**Calculated mean nearest-neighbour distance, formation energy and density for crystals that contain niobium**

SevenNet calculations at the SevenNet-0 level gave the mean nearest-neighbour distance, formation energy and density of the 16 crystals that contain niobium listed here.

```
crystal    structure  mean nearest-neighbour distance (Å)  formation energy (eV/atom)  density (g/cm³)
TiNb2Al9        C2/m                               2.7030                       -0.41            4.120
Nb5VPt2        P-4m2                               2.6341                       -0.35           10.968
Nb6CoRh        P-4m2                               2.6158                       -0.14            8.809
NbCo2Ni       P4/mmm                               2.5824                       -0.18            9.110
Ba2ZrNbO6     P4/mmm                               2.2584                       -3.02            6.174
Nb4C3N         Pm-3m                               2.2458                       -0.65            7.727
Ta3NbN4           C2                               2.2321                       -0.99           13.050
Hf2TaNbN4       Pmm2                               2.2314                       -1.43           12.629
TaNb5N6        P-62m                               2.1957                       -1.02            9.244
Ti2NbC3        P-3m1                               2.1894                       -0.81            5.850
CsLiNb2O6        R32                               2.1847                       -2.26            5.164
TaNb2N3        P-3m1                               2.1618                       -0.92           10.087
Nb3O7F          Cmmm                               1.9998                       -2.62            4.888
SrNbAl2O6      I-42m                               1.9969                       -2.71            5.295
NbInO4        Cmc2_1                               1.9615                       -2.09            5.460
NbAsO4          Pnna                               1.8491                       -1.97            4.490
```

The mean nearest-neighbour distance ranges from 1.8491 Å for NbAsO4 to 2.7030 Å for TiNb2Al9. As a rule, a higher formation energy goes with a larger mean nearest-neighbour distance in this table. One exception: TaNb2N3 has a higher formation energy than Ba2ZrNbO6 (-0.92 eV/atom against -3.02 eV/atom), while its mean nearest-neighbour distance is smaller (2.1618 Å against 2.2584 Å).